**Crystals with the Heusler structure that contain silver: lattice parameter a and elastic constant C11**

We calculate the lattice parameter a and elastic constant C11 of 8 crystals with the Heusler structure that contain silver with PET-OMAD-S in UPET and collect the values in the table below.

| crystal | a (Å) | C11 (GPa) |
|---|---|---|
| Ni2AgSn | 6.079 | 159.8 |
| MgAg2Au | 6.479 | 94.1 |
| LaMg2Ag | 7.231 | 50.2 |
| ScGaAg2 | 6.493 | 97.1 |
| Al2AgPd | 6.198 | 137.4 |
| ScInAg2 | 6.676 | 103.8 |
| ScAlAg2 | 6.508 | 112.9 |
| LiTiAg2 | 6.325 | 104.5 |

- The elastic constant C11 and the lattice parameter a largely move in opposite directions.
- ScInAg2 breaks the pattern relative to MgAg2Au. Its elastic constant C11 is higher (103.8 GPa against 94.1 GPa), and still its lattice parameter a is larger (6.676 Å against 6.479 Å).
- The lattice parameter a peaks at 7.231 Å for LaMg2Ag and bottoms out at 6.079 Å for Ni2AgSn.
- The lattice parameter a does not change in one direction along ScAlAg2 6.508 Å, ScGaAg2 6.493 Å, ScInAg2 6.676 Å, even though only one element descends its group.